Here we report calculated substitution energy, distance to the site's neighbours and change in volume per atom for 8 point defects in crystals that contain platinum. All values come from PET-OMat-S+D3(BJ) calculations run in UPET.

| crystal | crystal structure | defect | substitution energy (eV) | mean distance to neighbours (Å) | change in volume (%) |
|---|---|---|---|---|---|
| PtSnS4 | P-3m1 | I-doped, cell of 24 atoms | 0.612 | 2.7155 | 4.5 |
| PtSnSe2S2 | P2/m | Nb-doped, cell of 24 atoms | -0.484 | 2.5839 | 2.6 |
| PtI2 | P-1 | Au-doped, cell of 36 atoms | 0.259 | 2.7562 | 0.4 |
| TiPtSn | half-Heusler | Ta-doped, cell of 24 atoms | 1.193 | 2.6566 | 0.2 |
| Pt3SnSe2S6 | P3m1 | Sb-doped, cell of 36 atoms | 0.475 | 2.6101 | 0.0 |
| Hf2PtS6 | P-3m1 | P-doped, cell of 36 atoms | 2.607 | 2.5362 | -0.7 |
| Cs2PtF6 | Fm-3m | Cu-doped, cell of 36 atoms | 1.223 | 1.9048 | -1.1 |
| ZrPtS4 | P3m1 | Nb-doped, cell of 24 atoms | 1.913 | 2.4912 | -2.0 |

As a rule, though not a strict one, the distance to the site's neighbours increases along with the change in volume per atom. One exception is given by Nb-doped PtSnSe2S2 and Ta-doped TiPtSn: the change in volume per atom is larger for Nb-doped PtSnSe2S2 (2.6 %) than for Ta-doped TiPtSn (0.2 %), while the distance to the site's neighbours is smaller for Nb-doped PtSnSe2S2 (2.5839 Å) than for Ta-doped TiPtSn (2.6566 Å). Looking at the distance to the site's neighbours, the largest value belongs to Au-doped PtI2 (2.7562 Å) and the smallest to Cu-doped Cs2PtF6 (1.9048 Å). We treat the defects as neutral and take their energies with respect to exchanging atoms with the pure elements.